Density of states near the Fermi level, volume per atom and density across crystals of space group Pm that contain sulfur

For 7 crystals of space group Pm that contain sulfur, the table gives density of states near the Fermi level, volume per atom and density. Everything in it was computed with LDA in SIESTA 5.4.2. The mean atomic mass doesn't come out of the calculations at all. It is fixed by the formula.

| crystal | DOS within 0.2 eV of the Fermi level (states/eV per atom) | volume per atom (Å³) | mean atomic mass (u) | density (g/cm³) |
|---|---|---|---|---|
| TaPtSeS3 | 0.6 | 18.8 | 91.9 | 8.102 |
| TaVS5 | 0.5 | 19.3 | 56.0 | 4.825 |
| CuGeSeS | 0.4 | 18.4 | 61.8 | 5.583 |
| GaAgSeS | 0.4 | 18.5 | 72.2 | 6.477 |
| TiSnSe3S | 0.3 | 22.3 | 72.6 | 5.403 |
| ZrSnSe2S2 | 0.2 | 23.6 | 72.0 | 5.070 |
| Cd2Sn2Se3S | 0.1 | 23.4 | 91.4 | 6.490 |

As a rule, a larger volume per atom goes along with a lower density of states near the Fermi level in this table, though it doesn't hold for every pair. One exception is TaPtSeS3 compared with CuGeSeS: the volume per atom of TaPtSeS3 is larger (18.8 Å³ against 18.4 Å³), but its density of states near the Fermi level is higher, at 0.6 states/eV per atom against 0.4 states/eV per atom. Of all the crystals listed, ZrSnSe2S2 has the largest volume per atom and CuGeSeS the smallest volume per atom: 23.6 Å³ and 18.4 Å³, respectively. Split the table by whether the crystals contain tin: the 3 that do average 23.1 Å³ in volume per atom, the others 18.8 Å³.